### Effective hole mass and minimum direct gap across crystals that contain aluminium

The table lists effective hole mass and minimum direct gap for 6 crystals that contain aluminium, calculated at the vdW-DF-cx level with SIESTA 5.4.2. Geometries come from an earlier relaxation with r2SCAN.

```
crystal       structure  hole mass (mₑ)  minimum direct gap (eV)
Al5AsP4            Imm2            0.45                      1.4
AlAu2BiO4         P-3m1            0.46                      1.1
Al3SbAs2           P3m1            0.28                      0.7
Al2GaInSbP3          P1            0.23                      0.7
AlIn2As2P            Cm            0.13                      0.7
Al2GaInSbAs3         P1            0.12                      0.4
```

- A larger minimum direct gap tends to go with a larger effective hole mass.
- Compared with AlAu2BiO4, Al5AsP4 has a larger minimum direct gap, 1.4 eV against 1.1 eV, but a smaller effective hole mass, 0.45 mₑ against 0.46 mₑ.
- The mean minimum direct gap is 0.6 eV for the 3 crystals that contain indium and 1.1 eV for all others.